# Calculated maximum zone-centre phonon frequency without LO shift, density and mean nearest-neighbour distance of crystals of two elements

We calculated the maximum zone-centre phonon frequency without LO shift, density and mean nearest-neighbour distance of 7 crystals of two elements with TPSS. The calculations used VASP. The table gives the results.

```
crystal     structure  max. phonon at Γ, no LO shift (cm⁻¹)  density (g/cm³)  mean nearest-neighbour distance (Å)
PbSe        rock salt                                  54.3            7.981                                 3.10
Mg2Sn    antifluorite                                 216.0            3.564                                 2.94
Mg2Ge    antifluorite                                 254.0            3.096                                 2.76
HfGe        rock salt                                 230.1           10.723                                 2.69
SiSn         wurtzite                                 340.9            4.393                                 2.62
SiSn             R-3m                                 442.5            4.408                                 2.49
YC6             Pm-3m                                1492.3            3.897                                 1.54
```

HfGe has the highest density, 10.723 g/cm³. Mg2Ge has the lowest density, 3.096 g/cm³. We find no clear link between density and maximum zone-centre phonon frequency without LO shift in these crystals.